For 10 films that contain antimony, the minimum direct gap and electron affinity given here were obtained from calculations with LDA, performed in GPAW 26.7.0. The calculations rest on crystal structures obtained beforehand by relaxation with r2SCAN.

| crystal | crystal structure | film | minimum direct gap (eV) | electron affinity (eV) |
|---|---|---|---|---|
| AlIn2Sb3(11-20) | P3m1 | 4.5 Å | 1.4 | 3.79 |
| AlGa2Sb3(11-20) | P3m1 | 4.4 Å | 1.4 | 3.83 |
| Al4Sb2AsP(010) | Cm | 8.3 Å | 1.2 | 4.21 |
| Al2GaSb3(11-20) | P3m1 | 8.7 Å | 1.1 | 4.25 |
| AlGa2SbAs2(11-20) | P3m1 | 8.2 Å | 1.2 | 4.26 |
| Al3SbAs2(110) | – | 12 Å, Sb at the surface | 1.0 | 4.30 |
| Ga3Sb2As(100) | I-4m2 | 4.2 Å | 0.7 | 4.31 |
| Al2Ga3SbAs3N3(10-10) | P31m | 15.4 Å | 0.4 | 4.41 |
| GaIn2SbAs2(010) | Imm2 | 6.4 Å | 0.7 | 4.43 |
| SbAs(11-20) | R3m | 6.1 Å | 0.9 | 4.50 |

A larger electron affinity is, for the most part, accompanied by a smaller minimum direct gap. A counterexample is provided by SbAs(11-20) and Al2Ga3SbAs3N3(10-10). With an electron affinity of 4.50 eV, SbAs(11-20) exceeds the 4.41 eV of Al2Ga3SbAs3N3(10-10) in this respect, yet its minimum direct gap is larger: 0.9 eV, as opposed to 0.4 eV for Al2Ga3SbAs3N3(10-10). A comparison of averages gives a mean electron affinity of 4.35 eV for the 7 crystals that contain arsenic, against 3.96 eV for all other entries. Of all the entries, SbAs(11-20) shows the largest electron affinity (4.50 eV), while AlIn2Sb3(11-20) shows the smallest electron affinity (3.79 eV).